## Work function, surface energy and density of states near the Fermi level of films with (100) faces

The following table contains calculated work function, surface energy and density of states near the Fermi level for 9 films with (100) faces. The calculations used PBEsol as implemented in the unnamed plane-wave code.

```
crystal,crystal structure,film,work function (eV),surface energy (J/m²),DOS within 0.2 eV of the Fermi level (states/eV per atom)
CsAgF3(100),I4/mcm,9.5 Å,6.2,0.279,0.23
InSnBi(100),I4mm,3.6 Å,4.0,0.451,0.56
CuAuSn8(100),C222,9.7 Å,4.3,0.674,0.49
KMnCoAs2(100),I-4m2,5.7 Å,3.3,1.071,0.50
WGeSn(100),C2/m,4.3 Å,4.5,1.317,1.27
ScZnPd(100),Cmcm,4.3 Å,4.1,1.578,0.78
YCu2Si2(100),I4/mmm,7.9 Å,4.2,1.860,0.44
VNi2(100),Immm,7.5 Å,4.5,2.998,1.11
Ta8Pt(100),I4/mmm,4.8 Å,3.8,3.303,1.08
```

The work function is largest for CsAgF3(100), at 6.2 eV, and smallest for KMnCoAs2(100), at 3.3 eV. The values show no systematic dependence of the surface energy on the work function.